The following values of c-axis Drude plasma energy, product of resistivity and mean free path and basal-plane phonon-limited resistivity at 300 K were obtained by calculation for 12 crystals of space group P6_3/mmc. All calculations used r2SCAN as implemented in the unnamed plane-wave code.

```
crystal  c-axis Drude plasma energy (eV)  resistivity × mean free path (×10⁻¹⁶ Ω m²)  basal-plane phonon-limited resistivity at 300 K (μΩ cm)
SrPdAs                              1.14                                       16.28                                                    23.59
ReB2                                8.53                                       11.09                                                    12.69
Cd                                  8.52                                       11.39                                                    10.67
Rh                                  8.42                                        4.02                                                     8.25
Hf2S                                2.99                                       24.68                                                    45.39
RuB2                                5.62                                       15.72                                                    92.60
OsB2                                4.83                                       15.71                                                    71.53
Ti2Al                               3.86                                       13.12                                                    68.85
LaZnSi                              2.79                                       17.40                                                    46.77
Ti2In                               4.41                                       11.64                                                   133.57
Cu                                  8.91                                        6.75                                                     2.02
Zr2S                                3.07                                       26.83                                                    59.20
```

The product of resistivity and mean free path ranges from 4.02 ×10⁻¹⁶ Ω m² for Rh to 26.83 ×10⁻¹⁶ Ω m² for Zr2S. In general, the c-axis Drude plasma energy is lower where the product of resistivity and mean free path is larger. Against the tendency, Zr2S shows a larger product of resistivity and mean free path than SrPdAs (26.83 ×10⁻¹⁶ Ω m² against 16.28 ×10⁻¹⁶ Ω m²) together with a higher c-axis Drude plasma energy (3.07 eV against 1.14 eV). Likewise, ReB2 has the larger product of resistivity and mean free path when compared with Rh, with 11.09 ×10⁻¹⁶ Ω m² against 4.02 ×10⁻¹⁶ Ω m². Its c-axis Drude plasma energy is nevertheless higher: 8.53 eV for ReB2 and 8.42 eV for Rh.